## Table of shear modulus, minimum optical phonon frequency, elastic constant C11 and elastic constant C12 for crystals that contain selenium

The following data cover 10 crystals that contain selenium. Their shear modulus, minimum optical phonon frequency, elastic constant C11 and elastic constant C12 were calculated with r2SCAN+rVV10, using VASP 6.6.1.

```
crystal            shear modulus (GPa)  min. optical phonon at Γ (cm⁻¹)  C11 (GPa)  C12 (GPa)
PtSe2 (CdI2 type)                   29                            175.1     178.56         57
Al4Se3S (P3m1)                      19                             23.6     104.12         28
TiSnSe4 (P3m1)                      20                             19.9     117.77         30
MoSe2 (P6_3/mmc)                    34                             25.0     184.53         46
MoTeSe (R3m)                        30                            139.5     153.93         39
WSnSe2S2 (P3m1)                     27                             24.1     150.57         37
Hf3Se5S (P3m1)                      25                             17.8     132.59         26
PtTeSe (P3m1)                       34                            132.2     173.14         58
Hf2Se3S (P3m1)                      25                             21.1     134.65         27
SnSe2 (CdI2 type)                   20                            123.3     112.33         31
```

Where the elastic constant C12 is higher, the minimum optical phonon frequency is generally higher too. One departure from the tendency involves TiSnSe4 and Al4Se3S. Although TiSnSe4 has the higher elastic constant C12 of the two, at 30 GPa against 28 GPa, its minimum optical phonon frequency of 19.9 cm⁻¹ is lower than the 23.6 cm⁻¹ of Al4Se3S. The mean minimum optical phonon frequency is 21.7 cm⁻¹ for the 4 crystals that contain sulfur and 102.5 cm⁻¹ for the remainder. The highest minimum optical phonon frequency in the table belongs to PtSe2, at 175.1 cm⁻¹, and the lowest to Hf3Se5S, at 17.8 cm⁻¹.